Data brief: effective hole mass and density of crystals that contain oxygen

The table lists effective hole mass and density for 17 crystals that contain oxygen. All values were calculated with PBEsol in VASP. Not all of these crystals are known to be makeable. The calculations do not settle this. Some exist only on paper.

\begin{tabular}{lrr}
\hline
crystal & hole mass (mₑ) & density (g/cm³) \\
\hline
K2BrClO6 (Cm) & 1.701 & 2.9 \\
Li4ZrTiSi2O10 (P4mm) & 1.520 & 3.4 \\
MgGeO2 (P2\_1/m) & 1.049 & 4.0 \\
Ti3SiO8 (P2/m) & 1.994 & 4.3 \\
MgZn3O4 (R3m) & 0.567 & 5.0 \\
ScNbO4 (I4\_1/a) & 1.711 & 5.2 \\
Na2Li2TaNb3O12 (R3) & 2.646 & 5.2 \\
HfTiSi2O8 (I-4m2) & 2.101 & 5.6 \\
GeAsO3 (Fm-3m) & 0.977 & 5.6 \\
Ta2NbVO10 (Cm) & 3.008 & 6.0 \\
LuAlGa2O6 (Cm) & 0.901 & 6.3 \\
SiSn3O8 (Pmmm) & 1.755 & 6.4 \\
ZnCdGeO4 (Imma) & 1.093 & 6.4 \\
Hf2InTlO6 (Amm2) & 1.753 & 6.6 \\
ScAl2BiO6 (R32) & 1.202 & 6.6 \\
SrBiIO2 (Cmcm) & 1.711 & 6.7 \\
Cu5Ag3O4 (Cm) & 0.649 & 6.9 \\
\hline
\end{tabular}

The effective hole mass spans from 0.567 mₑ for MgZn3O4 to 3.008 mₑ for Ta2NbVO10. Knowing the effective hole mass of a crystal here says little about its density.